For 10 crystals of space group I-42m we collect here the density, volume per atom and formation energy, obtained from calculations with MACE-MPA-0 in MACE 0.3.16. It should be kept in mind that the mean atomic mass follows from the formula alone and is not a computed result. Calculations of this kind do not tell us whether all of these crystals can be made, and some of them exist only on paper.

| crystal | density (g/cm³) | mean atomic mass (u) | volume per atom (Å³) | formation energy (eV/atom) |
|---|---|---|---|---|
| Cu2HgSiSe4 | 6.0 | 84.0 | 23.4 | -0.30 |
| Zr2HfTiS8 | 4.5 | 55.4 | 20.6 | -1.23 |
| TiCu4S4 | 4.5 | 47.8 | 17.5 | -0.61 |
| BaSrZr2O6 | 5.6 | 50.3 | 14.9 | -3.38 |
| SrCaPb2O6 | 7.1 | 63.8 | 14.9 | -1.83 |
| KLaSn2O6 | 6.2 | 51.1 | 13.6 | -2.24 |
| TaNb3Ga4O16 | 5.4 | 41.4 | 12.7 | -2.43 |
| ZrTi2PbO6 | 6.8 | 49.0 | 11.9 | -2.66 |
| ZrHf2SnO8 | 8.3 | 57.9 | 11.6 | -3.13 |
| LaAl2BiO6 | 7.4 | 49.8 | 11.2 | -2.83 |

The formation energy and the volume per atom broadly go together: where the formation energy is higher, the volume per atom is usually larger as well. Compare ZrTi2PbO6 with BaSrZr2O6. Although ZrTi2PbO6 has the higher formation energy (-2.66 eV/atom versus -3.38 eV/atom), its volume per atom of 11.9 Å³ is smaller than that of BaSrZr2O6, which is 14.9 Å³.

For the 7 crystals that contain oxygen, the volume per atom averages 13.0 Å³. The other crystals in the table average 20.5 Å³. The volume per atom is largest for Cu2HgSiSe4 (23.4 Å³) and smallest for LaAl2BiO6 (11.2 Å³).